In the table, 18 crystals that contain aluminium are listed together with their Debye temperature and elastic constant C11, obtained from SevenNet-0 calculations performed in SevenNet.

```
crystal      structure  elastic Debye temperature (K)  C11 (GPa)
ScAlO3             R3c                          750.8     352.57
Zn2Al3GaO8        R-3m                          637.6     314.24
ScAl2InO6           R3                          634.9     340.10
YSc2AlO6           R-3                          618.1     320.61
Y4AlN5          I4/mmm                          574.4     283.95
AlInO3             R3m                          550.6     272.05
YSc2AlO6         P-6m2                          522.1     219.21
AlGaIn2O6           R3                          495.8     293.88
Lu2YAlO6           R-3                          442.5     313.49
AlRh         CsCl type                          363.8     257.33
Ba2LiAlO4       P4/mmm                          350.0     127.39
AlInS3             R3c                          340.3     128.52
Al3Ni       Cu3Au type                          312.2     134.06
Al3NiPt           P3m1                          308.7     186.81
AlPd              R-3m                          300.3     185.92
Hf2AlN            R-3m                          295.2     226.29
Al3SbAs2         I-4m2                          288.5      97.34
Al2RhIr         P4/mmm                          276.6     253.91
```

The elastic constants C11 roughly follow the Debye temperatures, with the higher elastic constants C11 found mostly among the crystals of higher Debye temperature. A counterexample is Ba2LiAlO4, whose Debye temperature (350.0 K) is higher than that of Al2RhIr (276.6 K) but whose elastic constant C11 (127.39 GPa) is lower than the value for Al2RhIr (253.91 GPa). For the subset of 9 crystals that contain oxygen, the average elastic constant C11 amounts to 283.73 GPa, whereas the other crystals average 194.90 GPa. Of the crystals listed, ScAlO3 has the highest elastic constant C11, 352.57 GPa, and Al3SbAs2 has the lowest elastic constant C11, 97.34 GPa. It cannot be concluded from these calculations that all of the crystals can be prepared, and some of them exist only on paper.